A table of volume per atom, Poisson's ratio, shear modulus and longitudinal speed of sound for crystals of three elements

The table below lists the volume per atom, Poisson's ratio, shear modulus and longitudinal speed of sound of 9 crystals of three elements, all calculated with PBE in the unnamed code.

| crystal | volume per atom (Å³) | Poisson's ratio | shear modulus (GPa) | longitudinal speed of sound (km/s) |
|---|---|---|---|---|
| VWO4 (Cmmm) | 10.8 | 0.28 | 113.4 | 6.9 |
| Al2GaN3 (P3m1) | 11.0 | 0.25 | 114.2 | 9.0 |
| Si7SnC8 (Pm) | 11.2 | 0.18 | 162.6 | 10.4 |
| W3MoO12 (Im-3m) | 14.0 | 0.27 | 123.4 | 7.9 |
| NbVW2 (C2/m) | 15.9 | 0.36 | 72.2 | 5.0 |
| Ge4Se3S (Pm-3m) | 22.1 | 0.19 | 45.5 | 4.8 |
| CdZnS2 (R3m) | 23.0 | 0.33 | 23.0 | 4.5 |
| MgZnTe2 (P4/mmm) | 25.5 | 0.31 | 21.1 | 3.7 |
| Hf3GeO8 (C2) | 28.1 | 0.41 | 15.7 | 5.4 |

Crystals with a higher Poisson's ratio mostly have a lower shear modulus. VWO4 and Ge4Se3S depart from this pattern. The Poisson's ratio is higher for VWO4 (0.28) than for Ge4Se3S (0.19), yet the shear modulus of VWO4, at 113.4 GPa, is higher than the 45.5 GPa found for Ge4Se3S. Looking at the Poisson's ratio, the two ends are Hf3GeO8 (0.41) and Si7SnC8 (0.18).